For 9 point defects in crystals that contain nitrogen, the change in volume per atom and distance to the site's neighbours were calculated with PET-OMat-S in UPET 0.3.1 and are given in the table.

| crystal | crystal structure | defect | change in volume (%) | mean distance to neighbours (Å) |
|---|---|---|---|---|
| Si3Ge3N8 | R-3m | In-doped, cell of 28 atoms | 3.6 | 2.150 |
| YGa3In2N6 | P3m1 | 5.56% C | 0.6 | 2.095 |
| Sc5GaN6 | P4/mmm | Ca-doped, cell of 48 atoms | 1.1 | 2.362 |
| Hf2Ti2CN3 | R-3m | 8.33% P | 3.4 | 2.380 |
| MgTiN2 | Pnma | 25% V | −1.3 | 1.996 |
| La3Si2N3O4 | Immm | 25% F | 3.7 | 2.702 |
| TiN | rock salt | P-doped, cell of 32 atoms | 3.8 | 2.310 |
| Si5GeN8 | Pm | 20% Ga | 4.9 | 1.875 |
| In2PN | P-4m2 | Ge-doped, cell of 32 atoms | 0.9 | 2.615 |

Change in volume per atom does not follow distance to the site's neighbours in any clear way across these crystals.